For 10 films with (001) faces, the table gives minimum direct gap, electron affinity and surface energy as calculated with LDA in CP2K 2026.2.

| crystal | crystal structure | film | minimum direct gap (eV) | electron affinity (eV) | surface energy (J/m²) |
|---|---|---|---|---|---|
| SnSO(001) | P2_13 | 8.6 Å | 0.648 | 5.5 | 0.806 |
| SnO2(001) | Fd-3m | 4.5 Å | 1.312 | 5.5 | 1.064 |
| CdCl2(001) | Pnnm | 9.7 Å | 2.348 | 5.1 | 0.479 |
| TiO2(001) | C2/m | 12.5 Å | 2.820 | 4.7 | 0.802 |
| Al2Ge2O7(001) | C2/c | 13.7 Å | 3.656 | 4.4 | 1.522 |
| ScInN2(001) | I4_1/amd | 9.1 Å | 0.849 | 3.9 | 1.233 |
| PbS(001) | rock salt | 14.6 Å | 0.508 | 3.9 | 0.355 |
| MgSiO3(001) | Pnma | 7.1 Å | 3.442 | 3.7 | 1.807 |
| ZnBi(001) | Pbca | 4.1 Å | 0.904 | 3.7 | 0.407 |
| AlN(001) | rock salt | 12.2 Å | 3.802 | 1.3 | 1.672 |

On the whole, the crystals with a larger minimum direct gap are also those with a higher surface energy, with some exceptions. CdCl2(001) runs against this: its minimum direct gap is larger than that of ScInN2(001) (2.348 eV against 0.849 eV), yet its surface energy, 0.479 J/m², is lower than the 1.233 J/m² of ScInN2(001).